Outward shift of the neighbours, maximum shift of a host atom and defect formation energy across a set of point defects in crystals that contain nitrogen

Calculated with PET-OMat-S in UPET, the outward shift of the neighbours, maximum shift of a host atom and defect formation energy of 8 point defects in crystals that contain nitrogen are collected in the table below.

```
crystal   crystal structure                                                               defect  mean outward shift of neighbours (Å)  max. shift of a host atom (Å)  defect formation energy (eV)
Al2GaN3              Cmc2_1           Ga-on-N antisite (next to 1 Al and 3 Ga), cell of 24 atoms                                   0.3                          0.425                           8.0
Hf5SiN8               F-43m                    Si-on-N antisite (next to 4 Hf), cell of 28 atoms                                   0.4                          1.185                           5.1
HfTiN2                P-6m2                                          N vacancy, cell of 35 atoms                                   0.0                          0.104                           3.2
Ta2NbN3              Pmc2_1                                         Nb vacancy, cell of 23 atoms                                   0.1                          0.146                           3.2
GaAl3N4               P-43m                                  Ga-on-Al antisite, cell of 32 atoms                                   0.1                          0.056                           1.9
GaN                wurtzite  N vacancy, +2% biaxial strain in the (0001) plane, cell of 35 atoms                                   0.0                          0.024                           1.8
YScAl2N4               P2/m                                   Al-on-Y antisite, cell of 32 atoms                                  -0.2                          0.174                           0.8
HfTiCN                  R3m                                    N-on-C antisite, cell of 28 atoms                                   0.0                          0.031                          -1.7
```

At 1.185 Å, the maximum shift of a host atom of the Si-on-N antisite in Hf5SiN8 is the largest in the set. That of the N vacancy in GaN, 0.024 Å, is the smallest. The maximum shift of a host atom and the defect formation energy tend to rise together: crystals with a larger maximum shift of a host atom mostly show a higher defect formation energy. An exception is the Al-on-Y antisite in YScAl2N4 against the N vacancy in HfTiN2: the Al-on-Y antisite in YScAl2N4 has the larger maximum shift of a host atom of the two (0.174 Å against 0.104 Å), yet its defect formation energy of 0.8 eV is lower than that of the N vacancy in HfTiN2 (3.2 eV).

For the defects, which are neutral, the energies assume that atoms are exchanged with the pure elements.